Longitudinal speed of sound, transverse speed of sound, Young's modulus and band gap for crystals of three elements: calculated values

We computed longitudinal speed of sound, transverse speed of sound, Young's modulus and band gap with GFN1-xTB in tblite for 8 crystals of three elements, and the table gives the results.

```
crystal  structure  longitudinal speed of sound (km/s)  transverse speed of sound (km/s)  Young's modulus (GPa)  band gap (eV)
B6PN5         P31m                                14.4                               9.1                    650           5.41
NbSi5C6       P3m1                                 9.3                               5.3                    253           0.00
SiGe6Pb       Amm2                                 4.2                               2.2                     68           0.00
B6P5N         P31m                                11.5                               7.2                    366           2.44
HfW3Se8         P1                                 2.8                               1.6                     60           0.00
Si4SnC5         Cm                                 9.3                               5.4                    302           1.79
HfSi5N8      F-43m                                 8.2                               4.5                    276           2.35
Si6GeSn         Cm                                 6.5                               3.5                    102           0.00
```

There is a clear tendency in the table for a larger band gap to come with a higher Young's modulus. Look at HfSi5N8 and Si4SnC5 to see that the rule is not strict: HfSi5N8 has a larger band gap (2.35 eV against 1.79 eV), but a lower Young's modulus (276 GPa against 302 GPa). Taking the 3 crystals that contain nitrogen on their own gives a mean band gap of 3.40 eV, against 0.36 eV for the others.